Formation energy and volume per atom of crystals that contain aluminium

None of the values below were measured. The formation energy and volume per atom of these 13 crystals that contain aluminium were calculated with LDA in VASP 6.6.1.

| crystal | structure | formation energy (eV/atom) | volume per atom (Å³) |
|---|---|---|---|
| Al5W | P6_322 | -0.1733 | 14.89 |
| AlCuPt | P3m1 | -0.3503 | 13.56 |
| Al2CdS4 | spinel | -1.1079 | 18.84 |
| ScAlBi2O6 | P-6m2 | -2.4748 | 13.38 |
| Al4Ge | R-3m | 0.3028 | 24.57 |
| NbAlN2 | P-3m1 | -1.4376 | 9.35 |
| Hf6AlSiC4 | P-6m2 | -0.9143 | 14.33 |
| AlGa5Sb6 | Pm | -0.1155 | 27.93 |
| AlCd2AuSe4 | I-42m | -0.4905 | 25.26 |
| Zn2AlAgS4 | I-42m | -0.8606 | 19.41 |
| SrAl2SnO6 | R32 | -2.9021 | 10.10 |
| LaAlGe | I4_1md | -0.7513 | 22.30 |
| NbAl3 | I4/mmm | -0.4494 | 15.36 |

AlGa5Sb6 tops the list for volume per atom with 27.93 Å³, while NbAlN2 comes last with 9.35 Å³. As a rule, volume per atom and formation energy rise together in this table. Al2CdS4 and AlCuPt go against this tendency. Al2CdS4 has the larger volume per atom (18.84 Å³ against 13.56 Å³), yet its formation energy is lower than that of AlCuPt: -1.1079 eV/atom compared with -0.3503 eV/atom. Also at odds with the tendency are LaAlGe and Al5W. Of the two, LaAlGe has the larger volume per atom, at 22.30 Å³ against 14.89 Å³ for Al5W, and yet its formation energy of -0.7513 eV/atom is lower than the -0.1733 eV/atom of Al5W. Take AlCuPt and ScAlBi2O6. Their volumes per atom almost coincide at 13.56 Å³ and 13.38 Å³, but their formation energies, -0.3503 eV/atom and -2.4748 eV/atom, are clearly apart. Some of these crystals exist only on paper, and calculations of this kind cannot show which of them can be made.